Below are 16 point defects in crystals that contain tin. The columns give their density of states near the Fermi level and substitution energy. These values come from PBE+D3(BJ) calculations in GPAW.

```
crystal,crystal structure,defect,DOS within 0.4 eV of the Fermi level (states/eV per atom),substitution energy (eV)
ReSnSeS3,P3m1,"W-doped, cell of 24 atoms",0.460,-0.96
TiSnSe4,P-3m1,"Br-doped, cell of 24 atoms",0.303,-0.64
NbSnS4,P-3m1,"Br-doped, cell of 24 atoms",0.314,-0.33
WSnSe2S2,P3m1,"Mo-doped, cell of 24 atoms",0.229,-0.32
MoSnS4,Pmmn,"Br-doped, cell of 24 atoms",0.320,-0.28
TaSn2SeS5,P3m1,"Br-doped, cell of 36 atoms",0.204,-0.12
TiSnTe4,P3m1,"In-doped, cell of 24 atoms",0.582,-0.08
Sn2TeSeS2,P3m1,"Bi-doped, +1% biaxial strain in the (0001) plane, cell of 24 atoms",0.389,0.33
HfTiSn2S8,Cm,"Sb-doped, cell of 24 atoms",0.145,0.37
HfSn3Se8,P2/m,"Te-doped, cell of 24 atoms",0.184,0.49
MoSnSe4,P-6m2,"I-doped, cell of 24 atoms",0.379,0.56
ReMoSn2S8,Pmm2,"Bi-doped, cell of 24 atoms",0.364,0.70
ZrSnTeSe3,P3m1,"Bi-doped, cell of 24 atoms",0.253,0.81
GeSnSe4,P-3m1,"Bi-doped, cell of 24 atoms",0.354,0.98
ReSnS4,P-6m2,"I-doped, cell of 24 atoms",0.455,1.25
PtSnSe4,P-3m1,"N-doped, cell of 24 atoms",0.254,3.75
```

The highest density of states near the Fermi level belongs to In-doped TiSnTe4, with 0.582 states/eV per atom. The lowest belongs to Sb-doped HfTiSn2S8, with 0.145 states/eV per atom. No clear link between the density of states near the Fermi level and the substitution energy appears in this table. The 3 crystals that contain rhenium have a mean density of states near the Fermi level of 0.426 states/eV per atom. The remaining crystals average 0.301 states/eV per atom.

Each defect is neutral. Its energy assumes that atoms come from or go to the pure elements.